## Density of states near the Fermi level and maximum atomic spin moment in a set of crystals of two elements

Here are density of states near the Fermi level and maximum atomic spin moment for 6 crystals of two elements. Every value was calculated with LDA, using Elk 10.4.9. Structures came from an earlier relaxation with PBEsol.

```
crystal   structure  DOS within 0.2 eV of the Fermi level (states/eV per atom)  max. spin moment of an atom (μB)
FeO       rock salt                                                      0.754                             3.521
MnSb      NiAs type                                                      0.913                             2.779
MnZn3    Cu3Au type                                                      0.550                             2.341
Mn3Sn      P6_3/mmc                                                      1.269                             1.438
AgRu         P4/mmm                                                      1.386                             0.000
Fe3Ni    Cu3Au type                                                      2.052                             0.000
```

Mostly, the crystals with a larger maximum atomic spin moment show a lower density of states near the Fermi level. Not every crystal follows the trend. For FeO the maximum atomic spin moment is 3.521 μB, larger than the 2.341 μB of MnZn3, and still its density of states near the Fermi level (0.754 states/eV per atom) is higher than that of MnZn3 (0.550 states/eV per atom). For the 3 entries that contain manganese, the mean density of states near the Fermi level comes to 0.911 states/eV per atom. The remaining crystals average 1.397 states/eV per atom. Of all entries, Fe3Ni shows the highest density of states near the Fermi level, 2.052 states/eV per atom, and MnZn3 the lowest, 0.550 states/eV per atom.